## Computed formation energy, density and mean nearest-neighbour distance for a set of crystals of space group Pmm2

Using VASP 6.6.1 at the PBEsol level, we have calculated the formation energy, density and mean nearest-neighbour distance of 11 crystals of space group Pmm2. The results are collected in the table below.

```
crystal,formation energy (eV/atom),density (g/cm³),mean nearest-neighbour distance (Å)
Ni3Pd2PtRu2,0.168,12.738,2.5838
Fe2Ni2Pd3Pt,-0.078,11.886,2.5823
Cu3Pd3Sn2,-0.298,10.451,2.7036
FeAg3,0.300,10.141,2.7333
Hf2TaGeO8,-2.831,9.578,2.0047
TiNbAl2Rh4,-0.626,8.712,2.5824
In5Ni6Cu,-0.142,8.496,2.5220
GaIn7N8,-0.073,6.837,2.1027
Al3Ga3As2N4,-0.550,4.862,2.0274
ZrSiC2,0.355,4.807,1.8350
Al2InBSb2AsP,0.018,4.641,2.3436
```

A higher density is, for the most part, accompanied by a larger mean nearest-neighbour distance. Hf2TaGeO8 and Al2InBSb2AsP run counter to this tendency. The density of Hf2TaGeO8 (9.578 g/cm³) exceeds that of Al2InBSb2AsP (4.641 g/cm³), whereas the mean nearest-neighbour distance of Hf2TaGeO8 (2.0047 Å) is smaller than that of Al2InBSb2AsP (2.3436 Å).